Films with (010) faces: band gap and ionisation energy

I run PBEsol calculations in CP2K 2026.2 for 14 films with (010) faces, and the table shows the resulting band gap and ionisation energy. The structures come from an earlier relaxation with PBE, not with the method used here.

| crystal | crystal structure | film | band gap (eV) | ionisation energy (eV) |
|---|---|---|---|---|
| Sc4AlInN6(010) | Cmmm | 13.4 Å | 0.35 | 3.873 |
| Sc2GeTe3Se(010) | Imm2 | 5.9 Å | 0.45 | 4.576 |
| Si2GeN4(010) | P2_1/m | 4.5 Å | 0.58 | 6.113 |
| HfTi2Si3C6(010) | Cm | 9.7 Å | 0.64 | 4.397 |
| Si4GeC3(010) | Cm | 6.4 Å | 0.64 | 5.013 |
| HfGeO4(010) | Cmmm | 10.0 Å | 0.67 | 7.082 |
| HfSnO4(010) | Cmmm | 10.3 Å | 0.94 | 7.058 |
| MgSn2O3(010) | P2_1/m | 6.0 Å | 1.45 | 4.567 |
| ZrTiN2O(010) | Cc | 8.1 Å | 1.71 | 5.880 |
| Ta2O5(010) | Cmmm | 6.6 Å | 1.81 | 5.672 |
| Cd5Te4Se(010) | R3m | 4.6 Å | 1.98 | 5.519 |
| Zr3HfO8(010) | Immm | 10.4 Å | 2.58 | 7.070 |
| MgWO4(010) | P2/c | 17.3 Å | 3.39 | 7.107 |
| SiO2(010) | Cc | 4.4 Å | 5.98 | 8.509 |

Of all the crystals here, SiO2(010) comes out with the highest ionisation energy (8.509 eV), while Sc4AlInN6(010) has the lowest (3.873 eV). I see a tendency for the band gap to be larger in crystals whose ionisation energy is higher. Si2GeN4(010) and MgSn2O3(010) go against this: Si2GeN4(010) has the higher ionisation energy (6.113 eV against 4.567 eV), yet its band gap is smaller, 0.58 eV against 1.45 eV. HfGeO4(010) and MgWO4(010) have nearly the same ionisation energy, 7.082 eV and 7.107 eV, but their band gap differs clearly: 0.67 eV against 3.39 eV.